## The basal-plane Drude plasma energy and elastic constant C12 of crystals that contain titanium

In the following table, 13 crystals that contain titanium are compared by their basal-plane Drude plasma energy and elastic constant C12, each value calculated with PBEsol in the unnamed code. Some of these crystals exist only on paper, and calculations like these do not show which of them can be made.

| crystal | basal-plane Drude plasma energy (eV) | C12 (GPa) |
|---|---|---|
| TiTaVN3 (P-6) | 2.8 | 220.8 |
| TiCuAgRu (P4mm) | 3.1 | 175.4 |
| HfTi2CN2 (I4/mmm) | 6.1 | 173.1 |
| Ti3Ru2W (P4/mmm) | 6.1 | 161.0 |
| TiPtRuSi2 (I-4m2) | 3.8 | 160.1 |
| Ti2CuRu (P4mm) | 3.9 | 135.0 |
| TiWN (P3m1) | 5.3 | 128.0 |
| TiMoGe (P3m1) | 3.2 | 123.4 |
| Ti2SiN (R3m) | 5.7 | 108.4 |
| TiMoGe2 (P4mm) | 5.9 | 104.6 |
| Ti2AlCu (I4/mmm) | 5.5 | 96.6 |
| TiTaSi2 (R-3m) | 4.6 | 88.8 |
| TiNbB (P3m1) | 3.9 | 80.7 |

Judging from these values, basal-plane Drude plasma energy and elastic constant C12 are not related in any evident manner.